The table below lists the minimum direct gap, ionisation energy and electron affinity of 14 films that contain phosphorus, as calculated with PBE in VASP 6.6.1. The crystal structures had been relaxed beforehand with another method, PBEsol.

| crystal | crystal structure | film | minimum direct gap (eV) | ionisation energy (eV) | electron affinity (eV) |
|---|---|---|---|---|---|
| ScAl2P3(11-20) | P-6m2 | 3.6 Å | 0.604 | 5.113 | 4.6 |
| In3As2P(11-20) | P3m1 | 8.5 Å | 1.019 | 4.986 | 4.0 |
| NaLaCd4P4(100) | P2/m | 14.0 Å | 1.000 | 4.261 | 3.3 |
| In2AsP(110) | I-42d | 8.4 Å | 1.094 | 5.045 | 4.0 |
| Al2GaP3(11-20) | P3m1 | 7.7 Å | 1.527 | 5.636 | 4.3 |
| In2PN(11-20) | R3m | 7.6 Å | 0.731 | 5.127 | 4.5 |
| Al5As2P3(100) | Imm2 | 5.9 Å | 0.531 | 5.441 | 5.1 |
| B2PN(11-20) | R3m | 5.8 Å | 1.154 | 5.341 | 4.2 |
| ScPO4(110) | I4_1/amd | 7.0 Å | 4.218 | 7.791 | 3.6 |
| Mg2P2O7(110) | C2/m | 5.0 Å | 4.611 | 7.300 | 2.7 |
| GaInP2(110) | I-42d | 4.0 Å | 2.014 | 5.477 | 3.7 |
| Al3In2P5(100) | Imm2 | 8.0 Å | 1.541 | 5.586 | 4.1 |
| Al3AsP2(11-20) | P3m1 | 7.8 Å | 1.433 | 5.603 | 4.3 |
| MgZnPI(11-20) | P3m1 | 8.5 Å | 1.736 | 5.557 | 3.9 |

As a rule, though not always, the crystals whose ionisation energy is higher are also those whose minimum direct gap is larger. The tendency has exceptions. One is Al5As2P3(100), which has a higher ionisation energy than In3As2P(11-20) (5.441 eV against 4.986 eV) but a minimum direct gap of 0.531 eV, smaller than the 1.019 eV of In3As2P(11-20). The largest minimum direct gap in the table belongs to Mg2P2O7(110), at 4.611 eV, and the smallest to Al5As2P3(100), at 0.531 eV.